### Comparing mean nearest-neighbour distance, orbital moment of the most magnetic element and maximum atomic spin moment across crystals of space group P4/mmm

The following table covers 6 crystals of space group P4/mmm. It shows their calculated mean nearest-neighbour distance, orbital moment of the most magnetic element and maximum atomic spin moment, obtained with r2SCAN in the unnamed code.

| crystal | mean nearest-neighbour distance (Å) | orbital moment of the most magnetic element (μB) | max. spin moment of an atom (μB) |
|---|---|---|---|
| CoNiPt4 | 2.613 | 0.0681 | 2.25 |
| CrPdPt2 | 2.751 | 0.0647 | 3.24 |
| FeNiPd2 | 2.637 | 0.0545 | 3.49 |
| Sc2InCo | 2.846 | 0.0457 | 1.55 |
| Sc2GaCo | 2.786 | 0.0442 | 1.48 |
| Sc2AlCo | 2.792 | 0.0439 | 1.46 |

The orbital moment of the most magnetic element and the maximum atomic spin moment tend to move together. A crystal with a higher orbital moment of the most magnetic element usually has a larger maximum atomic spin moment as well. The tendency does not hold everywhere. Take CoNiPt4 and FeNiPd2. The orbital moment of the most magnetic element of CoNiPt4 is 0.0681 μB and that of FeNiPd2 is 0.0545 μB, so CoNiPt4 has the higher orbital moment of the most magnetic element. Even so, the maximum atomic spin moment of CoNiPt4 is smaller than that of FeNiPd2, 2.25 μB compared with 3.49 μB. Averaged over the 3 crystals that contain scandium, the maximum atomic spin moment is 1.50 μB. Averaged over all other crystals, it is 2.99 μB. For the maximum atomic spin moment, the two ends of the range are FeNiPd2 and Sc2AlCo. FeNiPd2 sits at the top with 3.49 μB, and Sc2AlCo sits at the bottom with 1.46 μB. The series Sc2AlCo 1.46 μB, Sc2GaCo 1.48 μB, Sc2InCo 1.55 μB follows one element down its group. Step by step, the maximum atomic spin moment rises.